The 13 crystals of space group P3m1 that contain sulfur in the following table were each treated with PBEsol in VASP 6.6.1, and the table shows the calculated longitudinal speed of sound, elastic constant C13 and lattice parameter a.

| crystal | longitudinal speed of sound (km/s) | C13 (GPa) | a (Å) |
|---|---|---|---|
| Zn3HgSe2S2 | 4.175 | 43.34 | 3.97 |
| Zn2BeS3 | 6.069 | 48.38 | 3.67 |
| ZnCd2S3 | 4.456 | 46.33 | 4.00 |
| Mg2Zn2TeS3 | 4.812 | 38.62 | 4.00 |
| MgCd2TeS2 | 3.975 | 34.51 | 4.24 |
| CdHgS2 | 3.646 | 44.39 | 4.15 |
| Zn6TeSe3S2 | 4.522 | 38.92 | 3.97 |
| AlAgS2 | 5.406 | 58.46 | 3.50 |
| ZnCd5Se3S3 | 3.970 | 41.49 | 4.16 |
| ZnBeS2 | 6.477 | 46.02 | 3.60 |
| CdZnS2 | 4.631 | 46.99 | 3.94 |
| Hg4Se3S | 3.009 | 37.90 | 4.30 |
| YAgS2 | 4.488 | 52.12 | 4.00 |

At the top of the range for lattice parameter a is Hg4Se3S, with 4.30 Å. At the bottom is AlAgS2, with 3.50 Å. Crystals with a higher longitudinal speed of sound tend to have a smaller lattice parameter a, although the trend is not perfect. The trend does not hold everywhere. Compare Mg2Zn2TeS3 and Zn3HgSe2S2, with a longitudinal speed of sound of 4.812 km/s and 4.175 km/s respectively. Although Mg2Zn2TeS3 has the higher longitudinal speed of sound, its lattice parameter a of 4.00 Å is larger than the 3.97 Å found for Zn3HgSe2S2.